In this example we look at 9 copper interstitials. For each of them the table gives the maximum shift of a host atom and density of states near the Fermi level, all calculated with PBEsol using VASP 6.6.1.

| crystal | crystal structure | defect | max. shift of a host atom (Å) | DOS within 0.4 eV of the Fermi level (states/eV per atom) |
|---|---|---|---|---|
| GaIn2Sb3 | P3m1 | Cu interstitial, cell of 25 atoms | 0.095 | 0.115 |
| GeSn | P3m1 | Cu interstitial, cell of 25 atoms | 0.051 | 0.145 |
| Si9GeC2 | Pm | Cu interstitial, cell of 25 atoms | 0.196 | 0.150 |
| LuZnCuAs2 | P3m1 | Cu interstitial, cell of 31 atoms | 0.156 | 0.174 |
| MgCuSb | half-Heusler | Cu interstitial, cell of 25 atoms | 0.075 | 0.185 |
| Cu | hcp | Cu interstitial, cell of 37 atoms | 1.203 | 0.325 |
| NbSi2C3 | I-4m2 | Cu interstitial, cell of 31 atoms | 0.215 | 0.382 |
| LaCu5 | P6/mmm | Cu interstitial, cell of 37 atoms | 0.972 | 0.549 |
| HfTiCuSb3 | Pmm2 | Cu interstitial, cell of 25 atoms | 0.261 | 0.599 |

If we sort the table by density of states near the Fermi level, the Cu interstitial in HfTiCuSb3 comes out on top with 0.599 states/eV per atom, and the Cu interstitial in GaIn2Sb3 sits at the bottom with 0.115 states/eV per atom. As a rule of thumb for this table, a larger maximum shift of a host atom mostly comes with a higher density of states near the Fermi level, even if not every pair of crystals follows it. The comparison of the Cu interstitial in Si9GeC2 with the Cu interstitial in MgCuSb goes against the trend. Although the Cu interstitial in Si9GeC2 has the larger maximum shift of a host atom of the two, 0.196 Å rather than 0.075 Å, its density of states near the Fermi level is lower: 0.150 states/eV per atom against 0.185 states/eV per atom. A second exception comes from the Cu interstitial in Cu and the Cu interstitial in HfTiCuSb3. Of the two, the Cu interstitial in Cu has the larger maximum shift of a host atom, 1.203 Å against 0.261 Å, yet its density of states near the Fermi level of 0.325 states/eV per atom is lower than the 0.599 states/eV per atom of the Cu interstitial in HfTiCuSb3. Averaged over the 5 crystals that contain copper, the density of states near the Fermi level is 0.366 states/eV per atom. For all the other crystals, the average is 0.198 states/eV per atom.